Calculated mean nearest-neighbour distance, phonon-limited resistivity at 300 K, density and Drude plasma energy for crystals that contain silver

Listed below are the mean nearest-neighbour distance, phonon-limited resistivity at 300 K, density and Drude plasma energy of 13 crystals that contain silver, as calculated with PBEsol in the unnamed code.

| crystal | mean nearest-neighbour distance (Å) | resistivity from phonons at 300 K (μΩ cm) | density (g/cm³) | Drude plasma energy (eV) |
|---|---|---|---|---|
| TiAg (P-3m1) | 2.80 | 82.4 | 7.7 | 3.0 |
| Ag2O (CdI2 type) | 2.30 | 35.2 | 9.4 | 4.8 |
| SrGa2Ag3 (P6/mmm) | 2.80 | 25.0 | 7.5 | 5.3 |
| SrAg2Ge2 (I4/mmm) | 2.71 | 11.9 | 7.1 | 5.5 |
| AgPt3 (Cu3Au type) | 2.79 | 7.5 | 18.8 | 6.6 |
| Ag2Pt (CdI2 type) | 2.79 | 3.2 | 14.3 | 7.0 |
| Ag3Pd (Cu3Au type) | 2.83 | 2.0 | 11.1 | 7.3 |
| AlAg5 (P-62m) | 2.82 | 4.9 | 9.6 | 7.5 |
| AlAg (R-3m) | 2.77 | 7.1 | 6.9 | 8.1 |
| CuAg3 (Cu3Au type) | 2.79 | 2.4 | 10.4 | 8.5 |
| CuAg (WC type) | 2.69 | 3.3 | 10.0 | 8.6 |
| InAg2 (R-3m) | 2.87 | 6.3 | 9.8 | 8.6 |
| AgAu3 (Cmmm) | 2.88 | 2.6 | 17.2 | 8.6 |

The phonon-limited resistivity at 300 K is highest for TiAg (82.4 μΩ cm) and lowest for Ag3Pd (2.0 μΩ cm). The Drude plasma energy and the phonon-limited resistivity at 300 K tend to move in opposite directions: where the Drude plasma energy is higher, the phonon-limited resistivity at 300 K is usually lower. InAg2 and Ag3Pd go against this tendency. With a Drude plasma energy of 8.6 eV, InAg2 is above Ag3Pd (7.3 eV), while the phonon-limited resistivity at 300 K of InAg2, 6.3 μΩ cm, is higher than that of Ag3Pd, 2.0 μΩ cm.